**Calculated maximum atomic spin moment, volume per atom and formation energy of crystals of space group C2/m**

Below are calculated values for 6 crystals of space group C2/m. The table gives the maximum atomic spin moment, volume per atom and formation energy, computed with PBE+U in VASP. The mean atomic mass column is not computed. It is fixed by the chemical formula.

| crystal | max. spin moment of an atom (μB) | volume per atom (Å³) | formation energy (eV/atom) | mean atomic mass (u) |
|---|---|---|---|---|
| Fe2CoAg3O6 | 4.3 | 12.3 | -1.16 | 49.19 |
| Sr4LaMn5O15 | 3.3 | 11.7 | -2.59 | 40.16 |
| Zn2Cr3SbO8 | 2.9 | 11.9 | -2.00 | 38.32 |
| RbLiFeO2 | 3.7 | 15.7 | -1.67 | 36.05 |
| Li2CrPdO4 | 2.9 | 9.8 | -1.84 | 29.54 |
| Na2Ti7Mn2O19 | 3.1 | 11.7 | -2.99 | 26.50 |

As a tendency, the maximum atomic spin moment is larger in crystals whose volume per atom is larger. Compare Zn2Cr3SbO8 with Sr4LaMn5O15. The volume per atom is 11.9 Å³ for Zn2Cr3SbO8 and 11.7 Å³ for Sr4LaMn5O15. The maximum atomic spin moment is 2.9 μB for Zn2Cr3SbO8 and 3.3 μB for Sr4LaMn5O15, so it is smaller for the crystal with the larger volume per atom.